## Density and lattice parameter a in a set of crystals of space group I-43m that contain selenium

This entry holds the density and lattice parameter a of 7 crystals of space group I-43m that contain selenium, as calculated with PBE in VASP 6.6.1. The mean atomic masses were worked out from the formulas alone.

```
crystal   mean atomic mass (u)  density (g/cm³)  a (Å)
SiSe4                     68.8                5   6.32
Mg4Se                     35.2                2   6.41
AsSe4                     78.2                5   6.42
ZnBe3Se4                  51.0                5   6.47
Zr3PdSe4                  87.0                8   6.72
WSe4                      99.9                5   6.98
CdSe                      95.7                4   8.47
```

- The lattice parameter a is largest for CdSe, with 8.47 Å, and smallest for SiSe4, with 6.32 Å.
- In most pairs of crystals, the one with the higher mean atomic mass also has the larger lattice parameter a.
- SiSe4 and Mg4Se go against this tendency. SiSe4 has the higher mean atomic mass (68.8 u against 35.2 u), yet its lattice parameter a is smaller (6.32 Å against 6.41 Å).

As is usual for PBE, the volumes are probably slightly larger than measured, and the densities slightly lower.